# Sheets that contain tin compared by layer spacing, energy above the bulk and band gap

For this exercise we calculated the layer spacing, energy above the bulk and band gap of 12 sheets that contain tin with r2SCAN+D3(BJ), using the unnamed code, and collected the results in the table.

```
crystal           form  layer spacing (Å)  energy above the bulk (J/m²)  band gap (eV)
Ga2SnI6       4 layers              7.680                           0.2           2.26
Zr2TiSnN4Cl4  3 layers              8.041                           0.2           1.73
Sn3Se4S2      2 layers              6.182                           0.3           1.29
GeSnS4        3 layers              5.554                           0.3           1.52
Sn2SeS3       4 layers              6.051                           0.3           1.07
Sn3TeSe8      2 layers              6.327                           0.3           0.32
PtSn2Se2S4    2 layers              5.896                           0.3           1.35
GeSn2Se5S     3 layers              6.184                           0.3           0.66
Sn2AsPCl2     3 layers              6.524                           0.4           0.00
ZnSn2O3       2 layers              4.770                           0.4           1.87
MgSn5O6       2 layers              4.850                           0.5           1.17
SnF4          4 layers              3.889                           0.5           4.37
```

No crystal in the table exceeds Zr2TiSnN4Cl4 in layer spacing (8.041 Å), and none falls below SnF4 (3.889 Å). Crystals with a higher energy above the bulk mostly have a smaller layer spacing, although this is a tendency rather than a strict rule. Compare Sn2AsPCl2 with GeSnS4. Although Sn2AsPCl2 has the higher energy above the bulk of the two (0.4 J/m² against 0.3 J/m²), its layer spacing of 6.524 Å is larger than the 5.554 Å of GeSnS4.